## Computed minimum direct gap and volume per atom for crystals that contain selenium

The minimum direct gap and volume per atom of 7 crystals that contain selenium are listed in the table below. All values were calculated at the PBE+D3(BJ) level with the unnamed code.

\begin{tabular}{lrr}
\hline
crystal & minimum direct gap (eV) & volume per atom (Å³) \\
\hline
Mo3TeSeS4 (Cm) & 1.339 & 18.91 \\
MoSe2 (P6\_3/mmc) & 1.460 & 19.73 \\
W2TeSe3 (P3m1) & 1.195 & 20.88 \\
ZrHfSe2S2 (P3m1) & 1.191 & 23.03 \\
AlInSe2 (Cm) & 1.228 & 23.87 \\
InBiSe3 (R3m) & 0.769 & 26.61 \\
In3TeSeS (Cm) & 0.393 & 30.69 \\
\hline
\end{tabular}

The largest volume per atom in the table is found for In3TeSeS (30.69 Å³), and the smallest for Mo3TeSeS4 (18.91 Å³). On the whole, crystals with a larger minimum direct gap are found to have a smaller volume per atom.

An exception is found for MoSe2 and Mo3TeSeS4. The minimum direct gap of MoSe2 is larger (1.460 eV against 1.339 eV), yet its volume per atom is larger (19.73 Å³ against 18.91 Å³). For the 3 crystals that contain indium, the volume per atom averages 27.06 Å³, against 20.64 Å³ for all other entries. These calculations do not reveal whether each of the crystals can be produced. Several of them have so far been described only on paper.